# Results for crystals that contain selenium: formation energy and transverse speed of sound

The table below lists the formation energy and transverse speed of sound of 10 crystals that contain selenium, as they were calculated with PBEsol in VASP 6.6.1.

| crystal | structure | formation energy (eV/atom) | transverse speed of sound (km/s) |
|---|---|---|---|
| PdPtSe4 | P2_1/c | -0.27 | 1.8 |
| Cd6SeS5 | P-3m1 | -0.52 | 2.4 |
| TaAu3Te2Se2 | Cmm2 | -0.24 | 1.4 |
| MgCdSe2 | P-6m2 | -0.82 | 1.8 |
| Cd3Hg3Se5S | P3m1 | -0.38 | 1.5 |
| Mg2TeSe | Cm | -1.00 | 1.9 |
| Cd3HgTe2SeS | Cm | -0.38 | 1.5 |
| Mg4Te3Se | Pmm2 | -0.91 | 1.8 |
| TaSe4 | P4/mcc | -0.54 | 2.2 |
| Hg4Se3S | P3m1 | -0.18 | 1.3 |

Of all the crystals listed, Cd6SeS5 had the highest transverse speed of sound and Hg4Se3S the lowest. In most cases, a crystal with a higher formation energy than another had a lower transverse speed of sound. An exception was found in Cd6SeS5 and Mg4Te3Se. Although the formation energy was higher for Cd6SeS5 (-0.52 eV/atom) than for Mg4Te3Se (-0.91 eV/atom), the transverse speed of sound of Cd6SeS5 was higher: 2.4 km/s against 1.8 km/s. Crystals that contain mercury, of which there were 3, had a mean transverse speed of sound of 1.4 km/s, compared with 1.9 km/s for all others.